Below are the density, maximum zone-centre phonon frequency without LO shift, volume per atom and minimum optical phonon frequency of 11 crystals that contain scandium, all computed with PET-OMat-S using UPET 0.3.1.

<table>
<tr><th>crystal</th><th>density (g/cm³)</th><th>max. phonon at Γ, no LO shift (cm⁻¹)</th><th>volume per atom (Å³)</th><th>min. optical phonon at Γ (cm⁻¹)</th></tr>
<tr><td>Y3Sc2BN6 (P2/m)</td><td>4.91</td><td>642.48</td><td>12.7</td><td>−699.0</td></tr>
<tr><td>Sc2MnFeO6 (R3)</td><td>4.38</td><td>603.74</td><td>11.3</td><td>−520.8</td></tr>
<tr><td>Sc2BN3 (P3m1)</td><td>3.29</td><td>1203.42</td><td>12.0</td><td>−307.8</td></tr>
<tr><td>YSc6AlN8 (C2/m)</td><td>4.44</td><td>639.58</td><td>11.6</td><td>−154.0</td></tr>
<tr><td>ScZn3Ag4 (Im-3m)</td><td>8.02</td><td>217.79</td><td>17.4</td><td>−26.7</td></tr>
<tr><td>Sc7GaN8 (P2/m)</td><td>4.54</td><td>650.16</td><td>11.3</td><td>75.5</td></tr>
<tr><td>YScGaN3 (Cm)</td><td>5.52</td><td>631.53</td><td>12.3</td><td>76.5</td></tr>
<tr><td>Mg2ScVO6 (Cc)</td><td>3.31</td><td>818.48</td><td>12.1</td><td>83.1</td></tr>
<tr><td>YScGe (I4/mmm)</td><td>4.88</td><td>241.09</td><td>23.4</td><td>94.4</td></tr>
<tr><td>Sc2AlInN4 (P2/m)</td><td>5.34</td><td>656.12</td><td>11.2</td><td>134.1</td></tr>
<tr><td>Sc3AlN (Pm-3m)</td><td>3.38</td><td>496.42</td><td>17.3</td><td>217.7</td></tr>
</table>

Sc3AlN has the highest minimum optical phonon frequency in the table, 217.7 cm⁻¹, and Y3Sc2BN6 the lowest minimum optical phonon frequency, −699.0 cm⁻¹. In this table, minimum optical phonon frequency and volume per atom show no clear relation.

In this table a negative frequency denotes an imaginary mode. Its presence means the structure is unstable as given. Some of these crystals exist only on paper, and calculations like these cannot tell whether all of them can be made.